### Notes on crystals with the zinc-blende structure: maximum zone-centre phonon frequency without LO shift, lattice parameter a and band gap

Each row is one of 12 crystals with the zinc-blende structure. The columns hold the maximum zone-centre phonon frequency without LO shift, lattice parameter a and band gap. We calculated them in SIESTA 5.4.2 with AM05.

| crystal | max. phonon at Γ, no LO shift (cm⁻¹) | a (Å) | band gap (eV) |
|---|---|---|---|
| GeSn | 234.83 | 6.165 | 0.0 |
| GePb | 179.84 | 6.386 | 0.0 |
| HgTe | 118.67 | 6.606 | 0.0 |
| MnSe | 204.21 | 5.865 | 0.0 |
| TaGe | 241.01 | 5.775 | 0.0 |
| HgS | 188.94 | 5.944 | 0.0 |
| SiGe | 411.30 | 5.583 | 0.6 |
| CdTe | 142.05 | 6.552 | 0.7 |
| CdS | 234.13 | 5.873 | 1.3 |
| MgSe | 272.25 | 6.001 | 2.6 |
| AlN | 661.32 | 4.382 | 3.2 |
| BN | 1081.38 | 3.614 | 4.4 |

HgTe has the largest lattice parameter a in the table, at 6.606 Å. BN has the smallest lattice parameter a, at 3.614 Å. Crystals with a higher maximum zone-centre phonon frequency without LO shift tend to have a smaller lattice parameter a. The tendency does not always hold. For MgSe the maximum zone-centre phonon frequency without LO shift is 272.25 cm⁻¹, for MnSe it is 204.21 cm⁻¹. The lattice parameter a of MgSe is 6.001 Å, which is larger than the 5.865 Å of MnSe. With AM05, calculated band gaps tend to come out smaller than measured values.